### Formation energy, volume per atom and minimum direct gap for a set of crystals that contain titanium

We calculated the formation energy, volume per atom and minimum direct gap of 11 crystals that contain titanium. The method was PBEsol, and the program was Quantum ESPRESSO.

```
crystal,formation energy (eV/atom),volume per atom (Å³),minimum direct gap (eV)
Hf3TiO8 (P-4m2),-3.428,10.613,2.34
ZrTiO4 (Pc),-3.336,10.837,2.96
BaSr2Ti3O9 (Cmmm),-3.257,12.065,2.02
Ba2CaTi3O9 (Cmm2),-3.218,12.408,2.21
BaMgZrTiO6 (F-43m),-2.933,12.918,1.52
Zr2TiGeO8 (C222),-2.914,12.577,3.02
TiTl2F6 (P-3m1),-2.747,15.928,3.87
TiGe2SnO6 (P4/mmm),-1.565,12.123,1.93
Ti3Si3N8 (R3),-1.193,11.033,1.69
HfTiSe4 (P2_1/m),-1.127,20.986,0.26
TiZnGaIr (F-43m),-0.520,14.142,0.59
```

In most cases, a crystal with a higher formation energy also has a larger volume per atom. This is a tendency, not a law. Among the departures from this tendency is Ti3Si3N8. Its formation energy of -1.193 eV/atom exceeds the -2.933 eV/atom of BaMgZrTiO6, whereas its volume per atom (11.033 Å³) is smaller than the 12.918 Å³ found for BaMgZrTiO6. Group the crystals that contain oxygen. There are 7 of them, with a mean volume per atom of 11.934 Å³. The others average 15.522 Å³. Of all crystals here, HfTiSe4 has the largest volume per atom. Its value is 20.986 Å³. The smallest volume per atom belongs to Hf3TiO8, with 10.613 Å³.